**Calculated formation energy, mean nearest-neighbour distance and density of crystals that contain platinum**

The formation energy, mean nearest-neighbour distance and density of 15 crystals that contain platinum were computed with MACE 0.3.16, using MACE-MPA-0, and are shown in the following table.

| crystal | structure | formation energy (eV/atom) | mean nearest-neighbour distance (Å) | density (g/cm³) |
|---|---|---|---|---|
| Pt3W | I4/mmm | −0.2418 | 2.80 | 20.6 |
| NbPtIrW | Pmm2 | −0.4261 | 2.76 | 17.6 |
| PtRu2 | R32 | 0.0605 | 2.70 | 15.4 |
| ThAlPt2 | Cmcm | −1.0618 | 2.72 | 13.3 |
| Cu2Pt | CdI2 type | −0.1016 | 2.59 | 13.2 |
| PtRhPb4 | Cmme | −0.1082 | 2.95 | 13.2 |
| PdPtSi | Pm | −0.6613 | 2.45 | 12.5 |
| PdPt3Bi8 | R-3 | −0.2555 | 2.82 | 12.3 |
| NiPtSi | Amm2 | −0.5754 | 2.35 | 11.8 |
| FeNi2Pd2Pt | C2 | −0.0473 | 2.65 | 11.7 |
| CePt2Si2 | P4/nmm | −1.0972 | 2.61 | 10.9 |
| ZrPtGe2 | Pmn2_1 | −0.5517 | 2.59 | 9.7 |
| Ni3PtGe4 | P2_1/m | −0.3401 | 2.40 | 9.4 |
| PtP2 | C2/c | −0.6080 | 2.26 | 8.4 |
| Ni4PtSi5 | P4/mmm | −0.2640 | 2.47 | 8.0 |

The highest density in the table belongs to Pt3W, at 20.6 g/cm³. The lowest belongs to Ni4PtSi5, at 8.0 g/cm³. In most cases, the crystals with a larger mean nearest-neighbour distance are also those with a higher density. Compare PdPt3Bi8 with PtRu2. The mean nearest-neighbour distance of PdPt3Bi8 is larger (2.82 Å against 2.70 Å), while its density is lower (12.3 g/cm³ against 15.4 g/cm³), contrary to the tendency. The 4 crystals that contain nickel have a mean density of 10.2 g/cm³. For the others, the mean is 13.4 g/cm³. Two crystals of nearly equal mean nearest-neighbour distance, Pt3W at 2.80 Å and PdPt3Bi8 at 2.82 Å, have a clearly different density, namely 20.6 g/cm³ and 12.3 g/cm³.